Listed below are 7 nitrogen vacancies with their density of states near the Fermi level and defect formation energy, as calculated with PBEsol in Quantum ESPRESSO 7.5.

| crystal | crystal structure | defect | DOS within 0.4 eV of the Fermi level (states/eV per atom) | defect formation energy (eV) |
|---|---|---|---|---|
| Ta2N | P-31m | N vacancy (site 1 of 2), cell of 26 atoms | 0.466 | 0.4 |
| WMo3N4 | P-6m2 | N vacancy (next to 3 Mo and 3 W), cell of 31 atoms | 0.410 | 1.9 |
| Ti2TaWN2 | P4mm | N vacancy (next to 4 Ta, 1 Ti and 1 W), cell of 23 atoms | 0.752 | 2.1 |
| HfTi3N4 | Pmmm | N vacancy (site 2 of 3), cell of 31 atoms | 0.395 | 3.0 |
| ZrTi2N3 | P2/m | N vacancy (site 1 of 4), cell of 23 atoms | 0.411 | 3.1 |
| HfTi2N3 | I4/mmm | N vacancy (next to 4 Hf and 2 Ti), cell of 29 atoms | 0.392 | 3.4 |
| ZrHf4CN4 | R3m | N vacancy (site 3 of 4), cell of 29 atoms | 0.289 | 3.5 |

The highest density of states near the Fermi level was calculated for the N vacancy in Ti2TaWN2, at 0.752 states/eV per atom, and the lowest density of states near the Fermi level for the N vacancy in ZrHf4CN4, at 0.289 states/eV per atom. The crystals with the higher density of states near the Fermi level generally had the lower defect formation energy. Compared with the N vacancy in Ta2N, the N vacancy in Ti2TaWN2 had a higher density of states near the Fermi level, 0.752 states/eV per atom against 0.466 states/eV per atom, but a higher defect formation energy, 2.1 eV against 0.4 eV, contrary to the tendency. Divided into the 3 crystals that contain hafnium and the remaining ones, the table gave mean values of density of states near the Fermi level of 0.359 states/eV per atom and 0.510 states/eV per atom. Each defect was neutral, and its energy was referred to atoms exchanged with the pure elements.